# Fermi velocity and density of states near the Fermi level computed for a set of crystals that contain vanadium

Computed values of the Fermi velocity and density of states near the Fermi level are given for 9 crystals that contain vanadium. We used WC within FLEUR MaX-R8.1. The crystal structures were relaxed beforehand with PBE. The mean atomic mass follows from the composition. It is not an output of the calculations.

| crystal | structure | mean Fermi velocity (×10⁵ m/s) | DOS within 0.2 eV of the Fermi level (states/eV per atom) | mean atomic mass (u) |
|---|---|---|---|---|
| HfVCN | R3m | 3.9 | 0.47 | 63.86 |
| VPt2 | Immm | 4.5 | 0.71 | 147.03 |
| VH | rock salt | 3.0 | 0.80 | 25.98 |
| VMo | Cmmm | 5.1 | 0.87 | 73.45 |
| VN | rock salt | 4.3 | 0.87 | 32.47 |
| VW | Cmmm | 4.9 | 0.90 | 117.39 |
| V2MnFe | P4/mmm | 2.5 | 0.92 | 53.17 |
| VW | R-3m | 4.5 | 1.12 | 117.39 |
| NbV | Cmmm | 4.0 | 1.60 | 71.92 |

We observe a positive trend between the Fermi velocity and the mean atomic mass. Exceptions may occur. The trend does not hold for VMo and VPt2. VMo has a Fermi velocity of 5.1 ×10⁵ m/s, which is higher than the 4.5 ×10⁵ m/s of VPt2. Its mean atomic mass of 73.45 u is still lower than the 147.03 u of VPt2.